The table lists the maximum atomic spin moment and band gap of 10 crystals of space group R-3, which we calculate with r2SCAN in VASP 6.6.1. We first relax all structures with PBEsol and then run the calculations on them. The column for the mean atomic mass follows from each formula and needs no calculation.

| crystal | max. spin moment of an atom (μB) | band gap (eV) | mean atomic mass (u) |
|---|---|---|---|
| Cr2S3 | 2.80 | 0.69 | 40.03 |
| MnGeO3 | 4.50 | 1.87 | 35.11 |
| La2ScFeO6 | 0.93 | 0.00 | 47.46 |
| TiMnO3 | 4.40 | 1.70 | 30.16 |
| La2AlRuO6 | 0.74 | 0.00 | 50.19 |
| MgMnO3 | 2.80 | 2.70 | 25.45 |
| BaNi2Bi2O8 | 0.99 | 0.00 | 61.59 |
| La2AlFeO6 | 2.28 | 0.00 | 45.66 |
| BaNi2P2O8 | 1.69 | 3.14 | 34.20 |
| La2InFeO6 | 4.11 | 1.41 | 54.45 |

Sorting by mean atomic mass, we find that the band gap mostly falls as the mean atomic mass rises. La2InFeO6 departs from this tendency. Its mean atomic mass is higher than that of La2AlFeO6 (54.45 u against 45.66 u), but its band gap is larger (1.41 eV against 0.00 eV). The 3 crystals that contain manganese have a mean band gap of 2.09 eV, and the others have one of 0.75 eV.